### Outward shift of the neighbours, defect formation energy and density of states near the Fermi level of carbon vacancies in crystals that contain carbon

Logged here are 9 carbon vacancies in crystals that contain carbon with their outward shift of the neighbours, defect formation energy and density of states near the Fermi level, computed at the PBE level using the unnamed code.

```
crystal    crystal structure                                                                               defect  mean outward shift of neighbours (Å)  defect formation energy (eV)  DOS within 0.4 eV of the Fermi level (states/eV per atom)
W5Mo2C7                   Cm                                            C vacancy (site 6 of 7), cell of 41 atoms                                  0.02                         2.209                                                       0.21
Ge3C                    P2/m                                                          C vacancy, cell of 31 atoms                                  0.25                         0.366                                                       0.25
GeC                     Imm2                                            C vacancy (site 1 of 3), cell of 29 atoms                                  0.21                         1.003                                                       0.26
Si2C                    P3m1                                            C vacancy (site 2 of 2), cell of 23 atoms                                 -0.10                         3.300                                                       0.30
GeSn2C                 P-4m2                                                          C vacancy, cell of 31 atoms                                 -0.11                        -1.843                                                       0.30
Hf2TiCN2              I4/mmm                                                          C vacancy, cell of 29 atoms                                  0.10                         1.393                                                       0.31
Nb3CN2                  Amm2                                                          C vacancy, cell of 29 atoms                                  0.04                         1.564                                                       0.36
TiNb3C2N2              P-6m2                                                          C vacancy, cell of 31 atoms                                  0.03                         0.927                                                       0.47
TaNb3C3                  R3m  C vacancy (site 1 of 3), +1.5% biaxial strain in the (0001) plane, cell of 27 atoms                                  0.04                         1.799                                                       0.48
```

Density of states near the Fermi level runs from 0.21 states/eV per atom for the C vacancy in W5Mo2C7 up to 0.48 states/eV per atom for the C vacancy in TaNb3C3. As far as this table goes, knowing the density of states near the Fermi level of a crystal tells one little about its outward shift of the neighbours. The 3 crystals that contain niobium have a mean density of states near the Fermi level of 0.44 states/eV per atom, against 0.27 states/eV per atom for the others.

All defects are taken as neutral. Defect energies refer to exchange of atoms with the pure elements.